### Poisson's ratio, formation energy and Young's modulus of crystals that contain silver

For 6 crystals that contain silver, the table gives the Poisson's ratio, formation energy and Young's modulus as obtained from BEEF-vdW calculations carried out with VASP 6.6.1.

| crystal | Poisson's ratio | formation energy (eV/atom) | Young's modulus (GPa) |
|---|---|---|---|
| AgHgSCl (Pmma) | 0.3873 | -0.3759 | 13.69 |
| TlAgS2 (I-42d) | 0.3693 | -0.1669 | 32.40 |
| InTlAg2S4 (I-4) | 0.3663 | -0.3239 | 35.13 |
| InAgS2 (I-42d) | 0.3641 | -0.4841 | 38.27 |
| Mg2AlAgSe4 (I-42m) | 0.3383 | -0.9599 | 44.88 |
| Al4Co2AgRu (I4/mmm) | 0.2709 | -0.4471 | 218.25 |

Of the crystals listed, AgHgSCl has the highest Poisson's ratio, 0.3873, and Al4Co2AgRu the lowest, 0.2709. In this table the order by Poisson's ratio is the order by Young's modulus turned upside down.